# Crystals that contain selenium compared by formation energy and density of states near the Fermi level

This entry covers 11 crystals that contain selenium. Their formation energy and density of states near the Fermi level were calculated with rev-vdW-DF2, using VASP. The mean atomic mass is given for reference. It follows from the formula alone. Not every crystal here is known to be makeable. Some of them exist only as calculations.

| crystal | structure | mean atomic mass (u) | formation energy (eV/atom) | DOS within 0.2 eV of the Fermi level (states/eV per atom) |
|---|---|---|---|---|
| Sc2GeSe | R-3m | 60.38 | −1.31 | 0.236 |
| Ti3Se5S | P3m1 | 63.39 | −1.21 | 0.296 |
| NiPSe3 | R-3 | 65.32 | −0.12 | 0.718 |
| TiWSe4 | P-6m2 | 91.27 | −0.77 | 0.262 |
| VPt2Se6 | P-3m1 | 101.66 | −0.45 | 0.405 |
| Ta2PdSe6 | C2/m | 104.68 | −0.68 | 0.158 |
| PtWSnSe6 | P3m1 | 107.94 | −0.26 | 0.204 |
| In2SnTe2Se2 | R3m | 108.78 | −0.36 | 0.236 |
| GeBi2Se4 | R-3m | 115.21 | −0.09 | 0.445 |
| NbTlTe2Se2 | P-6m2 | 118.40 | −0.10 | 1.097 |
| Pt3TeSe5 | P31m | 123.08 | −0.37 | 0.296 |

- The formation energy is highest for GeBi2Se4, with −0.09 eV/atom. It is lowest for Sc2GeSe, with −1.31 eV/atom.
- In this table, the mean atomic mass tends to be higher where the formation energy is higher.
- NiPSe3 and Ta2PdSe6 do not fit the tendency. The formation energy is −0.12 eV/atom for NiPSe3 and −0.68 eV/atom for Ta2PdSe6. The mean atomic mass is 65.32 u for NiPSe3 and 104.68 u for Ta2PdSe6, so the mean atomic mass of NiPSe3 is lower.